**Calculated electron affinity, ionisation energy and minimum direct gap of films that contain cadmium**

Below, the electron affinity, ionisation energy and minimum direct gap are listed for 10 films that contain cadmium. These values were obtained from calculations with HSE06@PBE in GPAW 26.7.0. Structural relaxation had been carried out beforehand with LDA.

```
crystal	crystal structure	film	electron affinity (eV)	ionisation energy (eV)	minimum direct gap (eV)
CdO(110)	–	14 Å, Cd at the surface	5.8	6.805	1.018
Mg3Cd2O5(110)	–	8 Å, Cd at the surface	4.1	6.469	2.416
Zn2CdHg2Te5(010)	Cm	4.4 Å	3.0	5.554	2.553
Cd2SeS(100)	Pmn2_1	8.3 Å	3.9	6.520	2.632
MgCdTe2(11-20)	P3m1	9.1 Å	3.2	6.063	2.896
Zn2CdSe3(11-20)	P3m1	4.0 Å	3.2	6.363	3.187
SrCd2Sn3O9(0001)	–	15 Å, Sr at the surface	1.1	4.357	3.227
MgCd2Sn3O9(0001)	–	15 Å, Mg at the surface	4.1	7.354	3.304
MgCdS2(11-20)	P3m1	6.0 Å	3.2	6.851	3.654
CdF2(110)	fluorite	9.4 Å	3.8	8.917	5.306
```

The ionisation energy and the electron affinity broadly rise together: the crystals with a higher ionisation energy mostly have a larger electron affinity. Against this tendency, MgCdS2(11-20) has a higher ionisation energy than Mg3Cd2O5(110) (6.851 eV against 6.469 eV) and still a smaller electron affinity (3.2 eV against 4.1 eV). Similar values of ionisation energy, 6.805 eV for CdO(110) and 6.851 eV for MgCdS2(11-20), go here with clearly different electron affinities: 5.8 eV and 3.2 eV.